## The band gap, elastic constant C44, volume per atom and bulk modulus of crystals that contain fluorine from calculation

For 16 crystals that contain fluorine, the band gap, elastic constant C44, volume per atom and bulk modulus given below were calculated with PBEsol in GPAW.

```
crystal            band gap (eV)  C44 (GPa)  volume per atom (Å³)  bulk modulus (GPa)
MgF2 (fluorite)             6.24         11                  10.0                 114
MgF2 (rutile)               6.93         52                  11.0                 100
ZnF2 (rutile)               3.38         35                  11.6                 113
HgF2 (fluorite)             0.95          9                  14.2                 103
K2MgH2F2 (I4/mmm)           4.55         15                  15.4                  34
CaClF (P4/nmm)              5.51         34                  16.7                  60
Cs2GaAgF6 (Fm-3m)           2.40         16                  16.9                  52
CsNaGeF6 (F-43m)            5.78         13                  17.0                  29
CsKNiF6 (F-43m)             1.70          7                  17.4                  20
K2PtF4 (P4/mmm)             1.71         12                  18.1                  23
CsKPdF6 (F-43m)             2.28          8                  18.2                  16
Cs2InAgF6 (Fm-3m)           1.91         13                  18.3                  50
CsKPtF6 (F-43m)             2.77          8                  18.4                  17
BaF2 (fluorite)             6.72         24                  19.5                  61
Cs2PdF6 (Fm-3m)             2.25          5                  19.9                  17
CsGaF4 (I-4m2)              5.31         10                  19.9                  17
```

Among these crystals, the elastic constant C44 is highest for MgF2 (rutile) (52 GPa) and lowest for Cs2PdF6 (5 GPa). Ordered by elastic constant C44, the crystals fall roughly into the same order of bulk modulus.

One departure from this trend concerns K2MgH2F2 and HgF2. Although the elastic constant C44 of K2MgH2F2 is higher (15 GPa versus 9 GPa), its bulk modulus is lower (34 GPa versus 103 GPa). Comparing CaClF with MgF2 (fluorite) gives a further deviation, since CaClF combines the higher elastic constant C44 (34 GPa, against 11 GPa for MgF2 (fluorite)) with the lower bulk modulus (60 GPa, against 114 GPa). A mean elastic constant C44 of 10 GPa is found for the 8 crystals that contain caesium, compared with 24 GPa for all others. Some of the crystals considered exist only on paper, and calculations of this kind cannot show whether all of them can be made.